The following table contains calculated change in volume per atom and distance to the site's neighbours for 14 cadmium-doped crystals. The calculations were done with LDA in the unnamed plane-wave code.

```
crystal,crystal structure,defect,change in volume (%),mean distance to neighbours (Å)
Na2Au,I4/mcm,"Cd-doped, cell of 24 atoms",-1.7,3.360
LaPd2As2,I4/mmm,"Cd-doped, cell of 25 atoms",1.8,2.662
ScAlGaInO6,R3,"Cd-doped, cell of 40 atoms",3.0,2.179
In,fcc,"Cd-doped, cell of 27 atoms",-0.5,3.236
GaIn3SbP3,R3m,"Cd-doped, cell of 32 atoms",1.0,2.570
Al2AsP,P3m1,"Cd-doped, cell of 48 atoms",0.7,2.504
GaInAs2,P3m1,"Cd-doped, cell of 32 atoms",-0.6,2.542
Al3GaIn2As6,C2/m,"Cd-doped, cell of 36 atoms",-0.3,2.872
Y2Ga8Co,Cmmm,"Cd-doped, cell of 33 atoms",0.8,2.949
GaInSbAs,R3m,"Cd-doped, cell of 28 atoms",0.2,2.673
ZnHg2Te3,Imm2,"Cd-doped, cell of 30 atoms",1.3,2.768
LaYAl2O6,R32,"Cd-doped, cell of 40 atoms",4.1,2.118
Mg2TaPt3,P4/mmm,"Cd-doped, cell of 24 atoms",0.9,2.806
InGaZnO4,R3m,"Cd-doped, cell of 28 atoms",2.7,2.105
```

The distance to the site's neighbours ranges from 2.105 Å for Cd-doped InGaZnO4 to 3.360 Å for Cd-doped Na2Au. Looking at the distances to the site's neighbours and changes in volume per atom together, a larger distance to the site's neighbours is mostly accompanied by a smaller change in volume per atom. This does not hold for Cd-doped Y2Ga8Co and Cd-doped GaInAs2. Although the distance to the site's neighbours of Cd-doped Y2Ga8Co is larger (2.949 Å compared with 2.542 Å), its change in volume per atom of 0.8 % is larger than the -0.6 % of Cd-doped GaInAs2. The mean distance to the site's neighbours is 2.134 Å among the 3 crystals that contain oxygen and 2.813 Å among the others.